### Distance to the site's neighbours, change in volume per atom and density of states near the Fermi level computed for a set of sulfur-doped crystals

Below are the distance to the site's neighbours, change in volume per atom and density of states near the Fermi level of 9 sulfur-doped crystals. They were calculated with VASP 6.6.1, using PBE.

```
crystal     crystal structure                                                             defect  mean distance to neighbours (Å)  change in volume (%)  DOS within 0.4 eV of the Fermi level (states/eV per atom)
Zr2NbN3                 P-3m1                                          S-doped, cell of 24 atoms                            2.499                  4.00                                                       0.37
Ti4CN3                 P4/mmm                                          S-doped, cell of 32 atoms                            2.344                  3.71                                                       0.37
AgO                  P4_2/mmc                                          S-doped, cell of 32 atoms                            2.354                  2.69                                                       0.49
ZrHf2C3                  Immm                                          S-doped, cell of 30 atoms                            2.497                  2.52                                                       0.16
Ti3NbAl2C2               P3m1                                          S-doped, cell of 32 atoms                            2.297                  2.32                                                       0.41
ZnPt5P                 P4/mmm                                          S-doped, cell of 28 atoms                            2.471                  0.30                                                       0.38
InBP2                     R3m  S-doped, −1% biaxial strain in the (0001) plane, cell of 28 atoms                            2.451                 -0.09                                                       0.16
AlGaAsN                   R3m                                          S-doped, cell of 28 atoms                            2.375                 -0.53                                                       0.10
PdSe2                    Pa-3                                          S-doped, cell of 24 atoms                            2.503                 -0.86                                                       0.58
```

Comparing change in volume per atom with distance to the site's neighbours for these crystals gave no clear tendency in either direction. The calculated change in volume per atom was largest for S-doped Zr2NbN3 (4.00 %) and smallest for S-doped PdSe2 (-0.86 %). The 3 crystals that contain carbon had a mean change in volume per atom of 2.85 %, the others one of 0.92 %.